For 18 elemental crystals, the table gives the maximum lasting d-shell moment, quasiparticle mass enhancement and Sommerfeld coefficient. These are calculated values, obtained with PBEsol+DMFT in w2dynamics 1.1.5 on the bands of Quantum ESPRESSO 7.5. We did not relax the structures with the same method: that step had already been done with r2SCAN. The DMFT results are for the paramagnetic state at 600 K.

| crystal | max. lasting moment of a d shell (μB) | mass enhancement | Sommerfeld coefficient γ (mJ/(K²·mol of atoms)) |
|---|---|---|---|
| Co (fcc) | 0.7 | 2.191 | 13.01 |
| Rh (bcc) | 0.3 | 1.409 | 10.64 |
| Pd (R-3m) | 0.1 | 1.303 | 8.05 |
| Pd (hcp) | 0.1 | 1.306 | 7.78 |
| Ru (bcc) | 0.4 | 1.462 | 6.56 |
| Mn (fcc) | 0.6 | 1.774 | 6.24 |
| V (bcc) | 0.3 | 1.359 | 5.61 |
| Rh (hcp) | 0.2 | 1.251 | 4.72 |
| Nb (fcc) | 0.2 | 1.137 | 3.93 |
| Rh (P6_3/mmc) | 0.1 | 1.233 | 3.92 |
| Pd (bcc) | 0.1 | 1.219 | 3.58 |
| Ti (Ibam) | 0.2 | 1.207 | 3.44 |
| Mo (fcc) | 0.1 | 1.132 | 3.42 |
| Ru (fcc) | 0.1 | 1.223 | 3.15 |
| Mo (Ibam) | 0.1 | 1.124 | 3.11 |
| Nb (Fd-3m) | 0.1 | 1.108 | 2.41 |
| Cr (bcc) | 0.1 | 1.234 | 1.90 |
| Mo (Fddd) | 0.0 | 1.106 | 1.80 |

Crystals with a larger Sommerfeld coefficient mostly have a larger quasiparticle mass enhancement as well. Nb (fcc) and Cr go against the tendency. Although the Sommerfeld coefficient of Nb (fcc) is larger (3.93 mJ/(K²·mol of atoms) versus 1.90 mJ/(K²·mol of atoms)), its quasiparticle mass enhancement is smaller than that of Cr (1.137 versus 1.234). The mean quasiparticle mass enhancement is 1.121 for the 3 crystals that contain molybdenum and 1.361 for all the others.